# Results for scandium-doped crystals: change in volume per atom, distance to the site's neighbours and gap between filled and empty levels

Below are 19 scandium-doped crystals with their change in volume per atom, distance to the site's neighbours and gap between filled and empty levels. All values were calculated with r2SCAN using VASP 6.6.1.

| crystal | crystal structure | defect | change in volume (%) | mean distance to neighbours (Å) | gap between filled and empty levels (eV) |
|---|---|---|---|---|---|
| Al2GaN3 | Cm | Sc-doped, cell of 36 atoms | 1.9 | 2.06 | 3.765 |
| InGaZnO4 | R3m | Sc-doped, cell of 28 atoms | -0.7 | 2.15 | 2.043 |
| AlN | zinc blende | Sc-doped, cell of 54 atoms | 1.4 | 2.04 | 3.873 |
| AlAgO2 | R-3m | Sc-doped, cell of 28 atoms | 3.4 | 2.08 | 1.966 |
| InCuSe2 | I-42d | Sc-doped, cell of 32 atoms | -0.2 | 2.59 | 0.300 |
| Cs2NaYF6 | Fm-3m | Sc-doped, cell of 40 atoms | -1.4 | 2.04 | 7.749 |
| Al2Ga3InN6 | Pm | Sc-doped, cell of 24 atoms | 2.9 | 2.07 | 1.872 |
| CaMgF4 | P4/mmm | Sc-doped, cell of 24 atoms | -1.6 | 2.26 | 0.000 |
| Ba2TiSnO6 | Fm-3m | Sc-doped, cell of 40 atoms | 1.9 | 2.08 | 0.000 |
| Ti2Si3C5 | P3m1 | Sc-doped, cell of 30 atoms | 1.4 | 2.16 | 0.000 |
| ZrGeO4 | I4_1/a | Sc-doped, cell of 24 atoms | 0.1 | 2.23 | 0.000 |
| HfO2 | P2_1/c | Sc-doped, cell of 24 atoms | 0.3 | 2.18 | 0.000 |
| CaH2CClO3 | C2/m | Sc-doped, cell of 32 atoms | -3.5 | 2.30 | 0.705 |
| TaP | I4_1md | Sc-doped, cell of 36 atoms | 0.7 | 2.57 | 0.000 |
| GaN | wurtzite | Sc-doped, cell of 36 atoms | 1.4 | 2.07 | 2.460 |
| GaCuSe2 | I-42d | Sc-doped, cell of 32 atoms | 4.0 | 2.57 | 0.000 |
| Al5Ga3N8 | Pm | Sc-doped, cell of 32 atoms | 2.1 | 2.07 | 3.747 |
| InP | zinc blende | Sc-doped, cell of 32 atoms | 0.2 | 2.56 | 1.319 |
| Sr2ZnN2 | I4/mmm | Sc-doped, cell of 25 atoms | -4.3 | 2.38 | 0.000 |

Sc-doped Al2GaN3 and Sc-doped Ba2TiSnO6 have nearly the same distance to the site's neighbours (2.06 Å and 2.08 Å), but clearly different values of gap between filled and empty levels: 3.765 eV and 0.000 eV. Crystals with a larger distance to the site's neighbours tend to have a smaller gap between filled and empty levels. Not every pair fits. The distance to the site's neighbours of Sc-doped InP is larger than that of Sc-doped Ba2TiSnO6 (2.56 Å against 2.08 Å), and still the gap between filled and empty levels of Sc-doped InP is larger (1.319 eV against 0.000 eV). On average, the gap between filled and empty levels is 3.045 eV for the 5 crystals that contain aluminium and 1.041 eV for the rest.